### Crystals that contain sodium and their calculated minimum direct gaps

For 12 crystals that contain sodium, I computed the minimum direct gaps with GPAW 26.7.0 at the PBE+D3(BJ) level, and the results are collected in the following table. Unlike the other columns, the mean atomic mass was not calculated but derived from the formula of each crystal.

```
crystal         structure  mean atomic mass (u)  minimum direct gap (eV)
NaNbCl6            P2_1/c                    41                      2.2
NaBH8O7               P-1                     9                      4.1
Na2CuBr2Cl           P3m1                    51                      1.6
NaLiNb2Br12            Pc                    73                      1.4
Na2Tl2Br2O         I4/mmm                    90                      0.7
K2Na2Br2O          I4/mmm                    43                      1.2
Na2O         antifluorite                    21                      2.1
Na4SrS2F2          P4/mmm                    31                      1.8
Na4SrSe2F2         P4/mmm                    42                      1.5
NaH             rock salt                    12                      4.8
NaBr            rock salt                    51                      4.3
NaS2                I-42d                    29                      2.0
```

The table shows a general trend of smaller minimum direct gaps in crystals with higher mean atomic masses. NaBr does not fit this tendency: its mean atomic mass is higher than that of Na4SrS2F2 (51 u against 31 u), yet its minimum direct gap is larger (4.3 eV against 1.8 eV). NaH has the largest minimum direct gap in the table, at 4.8 eV, while Na2Tl2Br2O has the smallest, at 0.7 eV.